This memo covers 6 crystals of space group P-62m. Their formation energy, mean nearest-neighbour distance and density were calculated with SIESTA 5.4.2 using revPBE, and the results are tabulated below.

```
crystal   formation energy (eV/atom)  mean nearest-neighbour distance (Å)  density (g/cm³)
Ta2WN3                        -0.905                               2.0746           14.110
Ta2NbN3                       -1.235                               2.1079           11.790
Co9RhIr2                       0.040                               2.5255           11.440
Co9Rh2Ir                       0.038                               2.5226           10.491
Ta9Co2S6                      -0.729                               2.4739           10.376
Mg2Zn                         -0.017                               2.9741            3.192
```

On the whole, crystals with a larger mean nearest-neighbour distance also have a higher formation energy. Compare Ta2NbN3 with Ta2WN3: mean nearest-neighbour distance 2.1079 Å against 2.0746 Å, formation energy -1.235 eV/atom against -0.905 eV/atom. Here the larger mean nearest-neighbour distance comes with a lower formation energy, contrary to the tendency. At the top of the range for mean nearest-neighbour distance is Mg2Zn, with 2.9741 Å. At the bottom is Ta2WN3, with 2.0746 Å.